## Computed values of mean nearest-neighbour distance and surface energy for films that contain arsenic

My calculations with SevenNet-l3i5 in SevenNet gave the mean nearest-neighbour distance and surface energy of the 13 films that contain arsenic shown in the table.

```
crystal,crystal structure,film,mean nearest-neighbour distance (Å),surface energy (J/m²)
FeAgAs(001),P4/nmm,18.3 Å,2.531,0.362
InAs(110),zinc blende,4.3 Å,2.659,0.365
EuCd2As2(0001),P-3m1,14.5 Å,2.814,0.376
NiAsSe(001),P2_13,11.8 Å,2.383,0.394
CdSnAs2(110),I-42d,8.6 Å,2.633,0.404
GaTlAsP(11-20),R3m,6.2 Å,2.450,0.427
Ga2SbAs(11-20),R3m,6.4 Å,2.508,0.464
CaCoAgAs2(100),I-4m2,6.2 Å,2.499,0.520
Al2B2SbAs3(010),Cm,9.3 Å,2.204,0.544
CoAgAs2(11-20),P-3m1,3.8 Å,2.389,0.708
BAs(110),zinc blende,15.3 Å,2.060,1.014
CoAs2(010),P2_1/c,5.8 Å,2.313,1.057
Ru2AsP(010),Pmc2_1,13.0 Å,2.310,1.550
```

The mean nearest-neighbour distance and the surface energy mostly move in opposite directions: when the mean nearest-neighbour distance is larger, the surface energy is usually lower. For Ga2SbAs(11-20) and NiAsSe(001), the relation is reversed. The mean nearest-neighbour distance of Ga2SbAs(11-20) is larger (2.508 Å against 2.383 Å), but its surface energy is higher (0.464 J/m² against 0.394 J/m²). A similar mean nearest-neighbour distance does not mean a similar surface energy here. CoAs2(010) and Ru2AsP(010) have mean nearest-neighbour distances of 2.313 Å and 2.310 Å, but surface energies of 1.057 J/m² and 1.550 J/m². The surface energy ranges from 0.362 J/m² for FeAgAs(001) to 1.550 J/m² for Ru2AsP(010).